Below are 9 point defects in crystals that contain silicon. For each, maximum shift of a host atom, outward shift of the neighbours and maximum gap near the Fermi level were calculated with LDA, using CP2K.

```
crystal       crystal structure                                                       defect  max. shift of a host atom (Å)  mean outward shift of neighbours (Å)  max. gap near the Fermi level (eV)
SiGe                       Imm2  Si-on-Ge antisite (next to 3 Ge and 1 Si), cell of 32 atoms                           0.03                                 -0.03                                 0.4
SiGe5                      P3m1                          Ge-on-Si antisite, cell of 24 atoms                           0.04                                  0.03                                 0.3
ZrSi2Ge2SnN8                 Pm            Si-on-Ge antisite (site 2 of 2), cell of 28 atoms                           0.10                                 -0.07                                 2.3
Si3Sn                     P-4m2           Sn-on-Si antisite (next to 4 Si), cell of 32 atoms                           0.17                                  0.17                                 0.3
SiC                      P6_3mc                   Si vacancy (site 2 of 2), cell of 31 atoms                           0.31                                  0.25                                 0.8
SiO2                         C2                    O vacancy (site 3 of 5), cell of 23 atoms                           0.48                                 -0.22                                 5.2
SnSiO4                 I4_1/amd                                  O vacancy, cell of 35 atoms                           0.53                                 -0.20                                 2.2
Si7Ge                       R3m                   Si vacancy (site 5 of 7), cell of 31 atoms                           0.79                                  0.16                                 0.3
TiSi2O6                    C222                                 Si vacancy, cell of 35 atoms                           1.19                                 -0.31                                 2.7
```

Of the crystals in the table, 3 contain oxygen. Mean maximum gap near the Fermi level of this group: 3.4 eV. Mean maximum gap near the Fermi level of the others: 0.7 eV. Crystals with a larger outward shift of the neighbours mostly have a smaller maximum gap near the Fermi level. The Si vacancy in SiC and the Ge-on-Si antisite in SiGe5 break the trend. The outward shift of the neighbours is larger for the Si vacancy in SiC (0.25 Å) than for the Ge-on-Si antisite in SiGe5 (0.03 Å). The maximum gap near the Fermi level is larger for the Si vacancy in SiC (0.8 eV) than for the Ge-on-Si antisite in SiGe5 (0.3 eV).